Below are PBEsol values of effective hole mass and band gap for 10 crystals of space group R3m, obtained with the unnamed plane-wave code.

```
crystal,hole mass (mₑ),band gap (eV)
KBrO3,1.36,3.6
Mg2Zn3Se5,0.34,1.5
MgAl4As4Se,0.31,1.3
MgZn4Te5,0.21,1.3
CaZn3O4,1.00,1.0
ZrSn2N4,1.23,1.0
Cd2Pb2TeS3,0.33,0.7
BeCd4Te4Se,0.17,0.5
Si3Ge,0.19,0.4
Zn5Te3S2,0.20,0.3
```

Effective hole mass and band gap tend to increase together across the table. CaZn3O4 and MgAl4As4Se run against this trend. The effective hole mass of CaZn3O4 is larger (1.00 mₑ against 0.31 mₑ), but its band gap is smaller (1.0 eV against 1.3 eV). A further exception is ZrSn2N4: its effective hole mass is larger than that of Mg2Zn3Se5 (1.23 mₑ vs. 0.34 mₑ), yet its band gap is smaller (1.0 eV vs. 1.5 eV). KBrO3 has the largest band gap (3.6 eV), Zn5Te3S2 the smallest (0.3 eV). Band gaps calculated with PBEsol usually fall below measured ones.